**Net spin moments per atom of crystals of space group P-3m1, calculated**

We calculated net spin moments per atom for 9 crystals of space group P-3m1. The runs used r2SCAN in VASP 6.6.1. Results are in the table. The crystal structures were relaxed beforehand with PBE+U. The calculations do not give the mean atomic mass. The formula fixes it.

| crystal | mean atomic mass (u) | net moment per atom (μB) |
|---|---|---|
| Ba3Ta2MnO9 | 64.9 | 0.33 |
| VInTlO4 | 62.0 | 0.00 |
| NiAg2O2F | 54.2 | 0.17 |
| VTlMo2O8 | 47.9 | 0.00 |
| K2Ni2Sb2O7 | 42.4 | 0.00 |
| CsCrMo2O8 | 42.1 | 0.25 |
| Sr5Mn5O14 | 39.0 | 0.71 |
| Sr5V3Ni2O15 | 37.9 | 0.12 |
| K2Cr2Ga2O7 | 33.4 | 0.00 |

Mean net spin moment per atom: 0.04 μB for the 3 crystals that contain vanadium, 0.24 μB for the rest. There is no clear trend between the net spin moment per atom and the mean atomic mass here.